Point defects in crystals that contain silicon and their calculated change in volume per atom, distance to the site's neighbours and density of states near the Fermi level

For this numerical experiment the change in volume per atom, distance to the site's neighbours and density of states near the Fermi level of 16 point defects in crystals that contain silicon were calculated with PBE, using the unnamed code, and the results are collected in the following table.

| crystal | crystal structure | defect | change in volume (%) | mean distance to neighbours (Å) | DOS within 0.4 eV of the Fermi level (states/eV per atom) |
|---|---|---|---|---|---|
| CoPtSi2 | Pmc2_1 | 25% In | 8.99 | 2.6831 | 0.49 |
| Ni3PdSi2Ge2 | Pm | 25% Bi | 6.44 | 2.8044 | 0.37 |
| TaSi5C6 | P3m1 | P-doped, cell of 48 atoms | 2.34 | 2.1691 | 0.19 |
| Sr3LaSi8 | R32 | As-doped, cell of 24 atoms | 1.29 | 2.5728 | 0.35 |
| TiWSi2 | P-6m2 | Hf-doped, cell of 36 atoms | 1.14 | 2.6878 | 0.53 |
| Si4Ge2SnC3 | R3m | Sb-doped, cell of 40 atoms | 1.12 | 2.4998 | 0.16 |
| TiSi2 | Fddd | 4.17% Sn, −3% biaxial strain in the (010) plane | 0.99 | 2.7157 | 0.35 |
| TaSiC2 | P3m1 | Ga-doped, cell of 48 atoms | 0.75 | 2.0635 | 0.23 |
| Si4GeC3 | P-43m | Ga-doped, cell of 64 atoms | 0.36 | 2.1643 | 0.16 |
| ZnSiAs2 | R3m | 7.69% Ga | 0.31 | 2.4663 | 0.17 |
| Si8GeC7 | Pm | 3.12% P | −0.15 | 1.8680 | 0.12 |
| NbSi6C7 | R3m | 4.17% P | −0.31 | 1.8396 | 0.17 |
| SiGe6C | P3m1 | P-doped, cell of 32 atoms | −0.55 | 2.3971 | 0.15 |
| NiPtSi2 | Pmn2_1 | 25% Fe | −0.66 | 2.5672 | 0.31 |
| Si3GeC2 | I-4m2 | N-doped, cell of 30 atoms | −0.71 | 1.9349 | 0.22 |
| SiGe2Sn | Pm | Co-doped, cell of 24 atoms | −1.72 | 2.2939 | 0.25 |

The density of states near the Fermi level of Hf-doped TiWSi2, 0.53 states/eV per atom, is the highest in the set, whereas that of Si8GeC7 with 3.12% P, 0.12 states/eV per atom, is the lowest. As a rule, though not without exceptions, the crystals with a higher density of states near the Fermi level are also those with a larger distance to the site's neighbours. An exception to the trend appears when Ga-doped TaSiC2 is compared with Sb-doped Si4Ge2SnC3. The density of states near the Fermi level of Ga-doped TaSiC2, 0.23 states/eV per atom, is higher than that of Sb-doped Si4Ge2SnC3, 0.16 states/eV per atom, and still its distance to the site's neighbours is smaller, 2.0635 Å against 2.4998 Å. Splitting the table into the 8 crystals that contain carbon and the rest, we obtain mean density of states near the Fermi level values of 0.17 states/eV per atom and 0.35 states/eV per atom, respectively.